For 11 crystals that contain tin, the table gives densities of states near the Fermi level as calculated with LDA in GPAW. Relaxation of the structures was done separately, with r2SCAN. The mean atomic mass is not a calculated result but follows from the formula.

| crystal | DOS within 0.2 eV of the Fermi level (states/eV per atom) | mean atomic mass (u) |
|---|---|---|
| Lu2Pd2Sn (P4/mbm) | 0.511 | 136 |
| CaSn3 (Cu3Au type) | 0.317 | 99 |
| GeSn (zinc blende) | 0.058 | 96 |
| Cu3Ag3Sn2 (P-6m2) | 0.268 | 94 |
| ScAgSn (half-Heusler) | 0.145 | 91 |
| NaSn2As2 (R-3m) | 0.336 | 82 |
| Ni4GeSn (P-6m2) | 0.616 | 71 |
| LiNi3Cu3Sn (Amm2) | 0.492 | 62 |
| Ti2SnC (P6_3/mmc) | 0.466 | 57 |
| Si5Sn2C (P-42m) | 0.260 | 49 |
| SnAsO4 (I-4m2) | 0.146 | 43 |

The mean atomic mass does not follow the density of states near the Fermi level in any clear way here.